**Band gap and ionisation energy in films that contain sulfur, computed values**

Below are band gap and ionisation energy for 9 films that contain sulfur. All numbers come from PBEsol+D3(BJ) calculations run in GPAW. Before these calculations, all structures had been relaxed using PBE.

```
crystal,crystal structure,film,band gap (eV),ionisation energy (eV)
SiS2(110),I-42d,14.0 Å,2.44,6.773
ZnCdSeS(11-20),P3m1,8.2 Å,1.83,6.025
Cd3TeSeS(100),Imm2,8.9 Å,1.17,5.505
CdHgTeS(11-20),P3m1,8.9 Å,1.07,5.582
Cd2SeS(11-20),P3m1,8.6 Å,1.61,6.010
MgZnSeS(11-20),P3m1,6.1 Å,2.63,6.117
Zn2SeS(11-20),P3m1,9.9 Å,2.05,5.955
Cd3Te2S(10-10),–,"12 Å, S at the surface",0.89,5.580
Zn2CdS3(100),I-4m2,3.9 Å,2.52,6.022
```

Of all entries, MgZnSeS(11-20) has the largest band gap (2.63 eV) and Cd3Te2S(10-10) the smallest (0.89 eV). In general, ionisation energy and band gap go up together here, with a few departures. Compare SiS2(110) with MgZnSeS(11-20). The ionisation energy of SiS2(110) is 6.773 eV, that of MgZnSeS(11-20) 6.117 eV, and yet the band gap of SiS2(110) (2.44 eV) is smaller than that of MgZnSeS(11-20) (2.63 eV). Similar ionisation energy, different band gap: Cd2SeS(11-20) has 6.010 eV and 1.61 eV, Zn2CdS3(100) has 6.022 eV and 2.52 eV.